This section turns to 14 point defects in crystals that contain silicon, whose distance to the site's neighbours and change in volume per atom were computed with PET-OMAD-S as implemented in UPET and are listed in the table that follows.

| crystal | crystal structure | defect | mean distance to neighbours (Å) | change in volume (%) |
|---|---|---|---|---|
| SiGe4Sn3 | P-43m | Ga-doped, cell of 32 atoms | 2.45 | −1.6 |
| HfSiC2 | R3m | Ga-doped, cell of 28 atoms | 2.13 | 1.1 |
| BaSi2 | P4_332 | 12.5% Ga | 2.49 | 1.2 |
| TaSiC2 | P3m1 | 12.5% N, +4.5% biaxial strain in the (0001) plane | 2.07 | 0.5 |
| ZrTiSi2 | Pmn2_1 | 25% Ge | 2.67 | 1.6 |
| HfTiSi4 | F222 | Mo-doped, cell of 36 atoms | 2.67 | −1.6 |
| SiSn | R3m | 4.76% Al | 2.63 | 0.4 |
| SiO2 | P3_221 | Se-doped, cell of 27 atoms | 2.25 | 7.2 |
| CoSi2 | fluorite | W-doped, cell of 24 atoms | 2.33 | 1.5 |
| TiSi | Pnma | In-doped, cell of 32 atoms | 2.69 | 2.3 |
| Si2GeSn | P3m1 | 11.1% Bi | 2.68 | 0.8 |
| NiSi2 | fluorite | Al-doped, cell of 24 atoms | 2.37 | 0.2 |
| SiGe3 | P-6m2 | Ga-doped, cell of 32 atoms | 2.41 | 0.4 |
| Si3Ge4Sn | Cm | 6.25% C | 2.08 | −4.0 |

Of all the crystals listed, Se-doped SiO2 shows the largest change in volume per atom (7.2 %), while the smallest change in volume per atom belongs to Si3Ge4Sn with 6.25% C (−4.0 %). The change in volume per atom offers little guidance as to the distance to the site's neighbours here, since the two show no clear connection across the table.